Let's start with the table. It has 10 crystals of four elements, and the volume per atom and Debye temperature for each come from calculations with r2SCAN in the unnamed code.

| crystal | structure | volume per atom (Å³) | elastic Debye temperature (K) |
|---|---|---|---|
| TiNb2SiC4 | P3m1 | 12.93 | 498.6 |
| CaLa2MnO6 | R-3 | 13.01 | 427.3 |
| In2CuBiSe2 | I-4m2 | 28.85 | 183.1 |
| VMoSi2Ge2 | Aem2 | 13.87 | 628.2 |
| AlGaAu2O4 | R-3m | 11.58 | 386.1 |
| BaSrBiCl | P4/mmm | 38.38 | 182.0 |
| ZnGa2SiAs4 | I-42m | 22.10 | 364.9 |
| LaSc2S4Br | P4/mmm | 29.51 | 253.8 |
| Ta2WCN2 | P3m1 | 10.69 | 618.0 |
| Sr2ZnAsP | Cmc2_1 | 26.26 | 288.6 |

For volume per atom, the two ends are BaSrBiCl at 38.38 Å³ and Ta2WCN2 at 10.69 Å³. Now compare volume per atom with Debye temperature: crystals with a larger volume per atom mostly have a lower Debye temperature. Against the trend, VMoSi2Ge2 has a larger volume per atom than AlGaAu2O4, 13.87 Å³ against 11.58 Å³, and a Debye temperature that is higher, 628.2 K against 386.1 K.

So a word of caution: whether every crystal here can be made is not something these calculations show, and a few are known only on paper.